Calculated defect formation energy and density of states near the Fermi level of point defects in crystals that contain aluminium

VASP calculations with PBE provided the defect formation energy and density of states near the Fermi level of the 11 point defects in crystals that contain aluminium in the table.

| crystal | crystal structure | defect | defect formation energy (eV) | DOS within 0.4 eV of the Fermi level (states/eV per atom) |
|---|---|---|---|---|
| Al3AsN2 | Imm2 | As-on-N antisite, cell of 30 atoms | 3.114 | 0.132 |
| Hf2Al4C5 | R-3m | C vacancy (next to 6 Hf), cell of 32 atoms | 1.516 | 0.165 |
| AlW3Mo2N6 | Cm | N vacancy (next to 1 Al, 1 Mo and 4 W), cell of 35 atoms | 1.875 | 0.344 |
| Al5Ga2 | R-3m | Ga interstitial, cell of 29 atoms | 1.549 | 0.364 |
| Al2Mo | P4/mmm | O interstitial, cell of 37 atoms | -3.013 | 0.420 |
| Ga3AlAs4 | Pm-3m | As-on-Al antisite, cell of 32 atoms | 0.758 | 0.491 |
| TaAl6Cu2Mo2 | Cm | Cu-on-Al antisite (next to 5 Al, 3 Cu, 2 Mo and 2 Ta), cell of 33 atoms | 0.992 | 0.506 |
| BaCaAl4 | Pmmm | Al interstitial, cell of 25 atoms | 0.127 | 0.528 |
| Ti2AlN | P6_3/mmc | N vacancy, cell of 31 atoms | 4.516 | 0.561 |
| AlPtMo6 | Pm-3 | Pt vacancy, cell of 31 atoms | 4.170 | 0.784 |
| AlRhRu | I4mm | Rh vacancy, cell of 26 atoms | 1.728 | 1.183 |

The values show no systematic dependence of the defect formation energy on the density of states near the Fermi level. The Rh vacancy in AlRhRu has the highest density of states near the Fermi level in the table, 1.183 states/eV per atom. The lowest value, 0.132 states/eV per atom, belongs to the As-on-N antisite in Al3AsN2.

The defects considered are neutral. Their energies are given with respect to exchange of atoms with the pure elements.